I used VASP with rev-vdW-DF2 to calculate the minimum direct gap, energy above the bulk, layer spacing and mean nearest-neighbour distance of 10 sheets that contain gallium. The table collects the results.

```
crystal,form,minimum direct gap (eV),energy above the bulk (J/m²),layer spacing (Å),mean nearest-neighbour distance (Å)
GaTlTeSe,2 layers,0.577,0.360,8.3484,2.689
GaInTeSe,2 layers,1.093,0.367,5.1851,2.613
GaIn3Se4,2 layers,0.989,0.262,8.2943,2.596
Ga2InTeSe2,2 layers,0.869,0.261,8.3518,2.556
Ga2InSe3,2 layers,1.126,0.259,8.1615,2.525
Ga2TeSe,2 layers,0.803,0.271,8.2387,2.522
Ga3In3Se4S2,2 layers,1.189,0.254,8.1861,2.497
GaInS2,3 layers,1.051,0.278,7.9720,2.450
Ga2Se5,2 layers,1.443,0.299,6.1621,2.447
Ga4Se3S,2 layers,1.533,0.255,7.9508,2.430
```

In this table the largest minimum direct gap belongs to Ga4Se3S, with 1.533 eV, and the smallest minimum direct gap to GaTlTeSe, with 0.577 eV. The layer spacing and the minimum direct gap tend to move in opposite directions, with some exceptions. The tendency does not hold for Ga3In3Se4S2 and GaInTeSe. The layer spacing of Ga3In3Se4S2 is larger (8.1861 Å against 5.1851 Å), but its minimum direct gap (1.189 eV) is larger than that of GaInTeSe (1.093 eV). I split the table into the 4 crystals that contain tellurium and the others. The mean minimum direct gap is 0.836 eV for the first group and 1.222 eV for the second.